# Computed work function, density of states near the Fermi level and mean nearest-neighbour distance in a set of films with (11-20) faces

Listed here are 20 films with (11-20) faces together with their work function, density of states near the Fermi level and mean nearest-neighbour distance. The values were computed with PBEsol in GPAW.

| crystal | crystal structure | film | work function (eV) | DOS within 0.2 eV of the Fermi level (states/eV per atom) | mean nearest-neighbour distance (Å) |
|---|---|---|---|---|---|
| Sr4Ca6N5(11-20) | – | 9 Å, Sr at the surface | 2.26 | 0.402 | 2.3125 |
| Ti2CO(11-20) | R-3m | 6.0 Å | 3.49 | 0.570 | 2.0288 |
| SrGaCu2(11-20) | R-3m | 6.3 Å | 3.51 | 0.626 | 2.5868 |
| LiIr(11-20) | WC type | 7.9 Å | 3.58 | 0.794 | 2.5570 |
| HfWC(11-20) | P3m1 | 4.6 Å | 3.58 | 0.585 | 2.0872 |
| Ta2C(11-20) | CdI2 type | 7.7 Å | 3.68 | 0.635 | 2.1195 |
| Ca2LaSi6(11-20) | – | 12 Å, La at the surface | 3.77 | 0.293 | 2.5953 |
| NbS(11-20) | WC type | 6.5 Å | 4.00 | 0.656 | 2.4429 |
| Bi(11-20) | R-3m | 18.1 Å | 4.14 | 0.395 | 2.9994 |
| AlCu(11-20) | WC type | 12.4 Å | 4.20 | 0.299 | 2.5055 |
| VGaC2(11-20) | P3m1 | 6.7 Å | 4.24 | 0.470 | 1.8796 |
| AuSn(11-20) | NiAs type | 8.7 Å | 4.47 | 0.426 | 2.8009 |
| CoNi(11-20) | R-3m | 7.3 Å | 4.50 | 1.327 | 2.3605 |
| Si2GeC(11-20) | P3m1 | 3.5 Å | 4.57 | 0.180 | 1.9220 |
| GaInTe2(11-20) | R-3m | 8.4 Å | 4.60 | 0.386 | 2.7924 |
| TaSi3C4(11-20) | P3m1 | 4.7 Å | 4.70 | 0.222 | 1.8539 |
| Ge3C(11-20) | P-6m2 | 3.6 Å | 4.73 | 0.296 | 2.0549 |
| SiGeC(11-20) | P3m1 | 4.9 Å | 4.90 | 0.455 | 1.9621 |
| Co2NiSi6(11-20) | P-3m1 | 5.7 Å | 4.92 | 0.535 | 2.2877 |
| Be2GaCo4Ge(11-20) | R-3m | 3.8 Å | 4.93 | 1.634 | 2.2893 |

In this table the density of states near the Fermi level and the work function show no clear relation. Averaged over the 3 crystals that contain cobalt, the density of states near the Fermi level is 1.165 states/eV per atom, against 0.452 states/eV per atom for the remaining crystals.